**A look at elastic constant C11 and bulk modulus across crystals that contain antimony**

We calculated elastic constant C11 and bulk modulus for 13 crystals that contain antimony with SevenNet-l3i5+D3(BJ), using SevenNet 0.13.0, and put the results in the table below.

| crystal | structure | C11 (GPa) | bulk modulus (GPa) |
|---|---|---|---|
| YNiSb | half-Heusler | 184.08 | 109.3 |
| Sb2Se3 | R-3m | 82.13 | 48.1 |
| SiSbTe3 | R-3 | 55.65 | 29.4 |
| Sb2Te3 | R-3m | 64.66 | 39.6 |
| AlSbTeSe2 | R3m | 57.46 | 36.1 |
| InAlSb2 | I-42d | 61.48 | 48.2 |
| Li2MgSb2O7 | I4/mmm | 321.01 | 110.6 |
| BiSbTe3 | R3m | 62.65 | 37.2 |
| BiSbTeSe2 | R3m | 66.56 | 33.4 |
| Sc3SbO6 | R3 | 216.01 | 121.2 |
| Na3SbTe4 | I-43m | 17.86 | 14.3 |
| Ga2InSb3 | P6_3mc | 56.56 | 38.0 |
| Y3SbO6 | R3 | 186.53 | 97.8 |

In most cases, a crystal with a higher bulk modulus also has a higher elastic constant C11. One exception is InAlSb2 against BiSbTeSe2: InAlSb2 has the higher bulk modulus (48.2 GPa versus 33.4 GPa), but its elastic constant C11 is lower, 61.48 GPa versus 66.56 GPa.

Averaged over the 3 crystals that contain oxygen, elastic constant C11 comes to 241.18 GPa. For all the others it's 70.91 GPa. With bulk modulus at 109.3 GPa and 110.6 GPa, YNiSb and Li2MgSb2O7 are practically twins there, but not in elastic constant C11, where they have 184.08 GPa and 321.01 GPa.